This table contains defect formation energy, maximum atomic spin moment and maximum shift of a host atom of 6 point defects in crystals that contain tellurium, computed at the rev-vdW-DF2 level with VASP 6.6.1.

| crystal | crystal structure | defect | defect formation energy (eV) | max. spin moment of an atom (μB) | max. shift of a host atom (Å) |
|---|---|---|---|---|---|
| WMo3Te8 | Pmm2 | Mo-on-Te antisite (site 3 of 4), cell of 24 atoms | 4.15 | 0.001 | 0.20 |
| Mo4TeSe4S3 | P3m1 | Mo-on-S antisite (site 1 of 3), cell of 36 atoms | 5.03 | 1.315 | 0.32 |
| Ge2Bi2Te5 | P-3m1 | Ge interstitial, cell of 37 atoms | 1.80 | 0.003 | 0.29 |
| Mo2Te3Se | P3m1 | Se vacancy, cell of 23 atoms | 3.43 | 0.003 | 0.04 |
| WMoTe3S | P-3m1 | W vacancy, cell of 35 atoms | 2.56 | 0.000 | 0.10 |
| BiSbTe2Se | R3m | Sb vacancy (site 1 of 2), cell of 29 atoms | 1.93 | 0.100 | 0.21 |

Of the listed crystals, the Mo-on-S antisite in Mo4TeSe4S3 has the largest maximum shift of a host atom, at 0.32 Å, and the Se vacancy in Mo2Te3Se the smallest, at 0.04 Å. Where the maximum shift of a host atom is larger, the maximum atomic spin moment is usually larger too. One exception is given by the Mo-on-Te antisite in WMo3Te8 and the Se vacancy in Mo2Te3Se, with values of maximum shift of a host atom of 0.20 Å and 0.04 Å and values of maximum atomic spin moment of 0.001 μB and 0.003 μB. Here the crystal with the larger maximum shift of a host atom, the Mo-on-Te antisite in WMo3Te8, has the smaller maximum atomic spin moment. The defect energies refer to the pure elements as the source and sink of exchanged atoms. The defects are neutral.